Calculated density and mean nearest-neighbour distance of crystals that contain silicon

For 8 crystals that contain silicon, the table gives the density and mean nearest-neighbour distance. The calculations used SevenNet-l3i5 as implemented in SevenNet. The mean atomic mass needs no calculation. It follows from the formula. Some of these crystals exist only on paper. The calculations do not show whether all of them can be made.

```
crystal	structure	density (g/cm³)	mean nearest-neighbour distance (Å)	mean atomic mass (u)
Si3GeO8	Cmmm	4.70	1.7886	23.74
Si3Ge3N8	Pm	4.23	1.7732	29.59
Si8GeC	R3m	2.74	2.2280	30.93
VMo2Si2N5	R3m	6.87	1.9729	36.90
SiSnC2	P3m1	5.36	1.9848	42.70
Hf2SiGe3N8	Cm	7.58	1.9623	51.07
SnGeSiC	Pmn2_1	5.55	2.1496	57.86
MoSiGe	I4mm	7.45	2.6662	65.55
```

At 2.6662 Å, the mean nearest-neighbour distance of MoSiGe is the largest in the set. The mean nearest-neighbour distance of Si3Ge3N8 is the smallest, at 1.7732 Å. Crystals with a higher mean atomic mass mostly have a larger mean nearest-neighbour distance as well. Compare Hf2SiGe3N8 and Si8GeC. The mean atomic mass is 51.07 u for Hf2SiGe3N8 and 30.93 u for Si8GeC. The mean nearest-neighbour distance of Hf2SiGe3N8, 1.9623 Å, is nevertheless smaller than that of Si8GeC, 2.2280 Å.